# Calculated formation energy and lattice parameter a of crystals of space group I4/mcm that contain boron

This table collects 11 crystals of space group I4/mcm that contain boron together with their formation energy and lattice parameter a. The values come from calculations with PET-OMat-S, run in UPET. The mean atomic mass is worked out from the formula, not from the calculations.

| crystal | mean atomic mass (u) | formation energy (eV/atom) | a (Å) |
|---|---|---|---|
| Fe5GeB2 | 47 | −0.24 | 5.5544 |
| Fe2B | 41 | −0.31 | 5.0719 |
| Ta2B | 124 | −0.53 | 5.7818 |
| Ni2B | 43 | −0.28 | 4.9573 |
| Mn5SiB2 | 41 | −0.46 | 5.5714 |
| MnFe4SiB2 | 41 | −0.38 | 5.5398 |
| Fe5SnB2 | 52 | −0.09 | 5.5093 |
| V5SiB2 | 38 | −0.69 | 5.7813 |
| Cr5SiB2 | 39 | −0.40 | 5.5934 |
| Mo5SiB2 | 66 | −0.41 | 6.0440 |
| Fe5SiB2 | 41 | −0.36 | 5.5155 |

Crystals with a larger lattice parameter a mostly have a lower formation energy. Fe5GeB2 and Fe2B go against this. With 5.5544 Å, Fe5GeB2 has the larger lattice parameter a (for Fe2B it is 5.0719 Å), but the formation energy of Fe5GeB2, −0.24 eV/atom, is higher than that of Fe2B, −0.31 eV/atom.